Using VASP with PBEsol, we calculated the net spin moment per atom and mean nearest-neighbour distance of 16 crystals of space group R-3m. The table summarises these values.

\begin{tabular}{lrr}
\hline
crystal & net moment per atom (μB) & mean nearest-neighbour distance (Å) \\
\hline
Gd2SeS & 0.000 & 2.787 \\
FeSe & 0.000 & 2.514 \\
Ti4FeNiIr2 & 0.040 & 2.604 \\
Nb6Co7 & 0.076 & 2.502 \\
Cs4NiAs2Cl12 & 0.105 & 2.596 \\
CoNiW4 & 0.155 & 2.393 \\
CrNi3 & 0.208 & 2.454 \\
TiCo4W & 0.222 & 2.432 \\
NaVS2 & 0.500 & 2.521 \\
Li2Mn3GaO8 & 0.571 & 1.920 \\
Li2VMn3O8 & 0.637 & 1.927 \\
Ga2Fe4Co & 1.230 & 2.400 \\
Co3Ir & 1.278 & 2.470 \\
FeCoO2 & 1.688 & 2.102 \\
FeCo3 & 1.785 & 2.448 \\
Fe3Ni2 & 1.818 & 2.393 \\
\hline
\end{tabular}

TiCo4W and Ga2Fe4Co have nearly the same mean nearest-neighbour distance (2.432 Å and 2.400 Å), yet their values of net spin moment per atom differ clearly: 0.222 μB against 1.230 μB. Crystals with a larger mean nearest-neighbour distance mostly have a smaller net spin moment per atom, although this is a tendency rather than a strict rule.

Compare Co3Ir with CoNiW4. Although the mean nearest-neighbour distance of Co3Ir (2.470 Å) is larger than that of CoNiW4 (2.393 Å), the net spin moment per atom of Co3Ir (1.278 μB) is larger than that of CoNiW4 (0.155 μB). FeCo3 and Li2Mn3GaO8 form a further exception. The mean nearest-neighbour distance of FeCo3 is larger (2.448 Å against 1.920 Å for Li2Mn3GaO8), while the net spin moment per atom of FeCo3 is larger, with 1.785 μB against 0.571 μB.